Calculated with PBEsol in VASP: net spin moment per atom, volume per atom and density for 10 crystals that contain copper. Mean atomic mass is taken from the formula alone.

```json
[
  {"crystal": "TiVCd3Cu3 (P4mm)", "net moment per atom (μB)": 0.056, "volume per atom (Å³)": 15.58, "mean atomic mass (u)": 78.33, "density (g/cm³)": 8.3},
  {"crystal": "Co7Cu2Ag3 (P3m1)", "net moment per atom (μB)": 0.968, "volume per atom (Å³)": 12.26, "mean atomic mass (u)": 71.94, "density (g/cm³)": 9.7},
  {"crystal": "CoCu3 (Imm2)", "net moment per atom (μB)": 0.304, "volume per atom (Å³)": 11.08, "mean atomic mass (u)": 62.39, "density (g/cm³)": 9.3},
  {"crystal": "CoCu (Pmm2)", "net moment per atom (μB)": 0.769, "volume per atom (Å³)": 10.85, "mean atomic mass (u)": 61.24, "density (g/cm³)": 9.4},
  {"crystal": "Co2NiCu (I4/mmm)", "net moment per atom (μB)": 0.948, "volume per atom (Å³)": 10.63, "mean atomic mass (u)": 60.03, "density (g/cm³)": 9.4},
  {"crystal": "CoCu2SnS4 (Fmm2)", "net moment per atom (μB)": 0.000, "volume per atom (Å³)": 18.62, "mean atomic mass (u)": 54.12, "density (g/cm³)": 4.8},
  {"crystal": "FeCu2SnS4 (Fmm2)", "net moment per atom (μB)": 0.000, "volume per atom (Å³)": 19.02, "mean atomic mass (u)": 53.74, "density (g/cm³)": 4.7},
  {"crystal": "TiAlNiCu (P4mm)", "net moment per atom (μB)": 0.075, "volume per atom (Å³)": 12.89, "mean atomic mass (u)": 49.27, "density (g/cm³)": 6.3},
  {"crystal": "Mg3CdCu4O8 (Pm)", "net moment per atom (μB)": 0.064, "volume per atom (Å³)": 11.96, "mean atomic mass (u)": 35.47, "density (g/cm³)": 4.9},
  {"crystal": "Al4CdCuO8 (F-43m)", "net moment per atom (μB)": 0.071, "volume per atom (Å³)": 10.04, "mean atomic mass (u)": 29.42, "density (g/cm³)": 4.9}
]
```

Co7Cu2Ag3 has the highest density at 9.7 g/cm³. FeCu2SnS4 has the lowest density at 4.7 g/cm³. Density tends to be higher where net spin moment per atom is larger.

Al4CdCuO8 and TiVCd3Cu3 go against this: Al4CdCuO8 has the larger net spin moment per atom (0.071 μB against 0.056 μB) but the lower density (4.9 g/cm³ against 8.3 g/cm³). For the 5 crystals that contain cobalt, mean density is 8.5 g/cm³. For all others it is 5.8 g/cm³.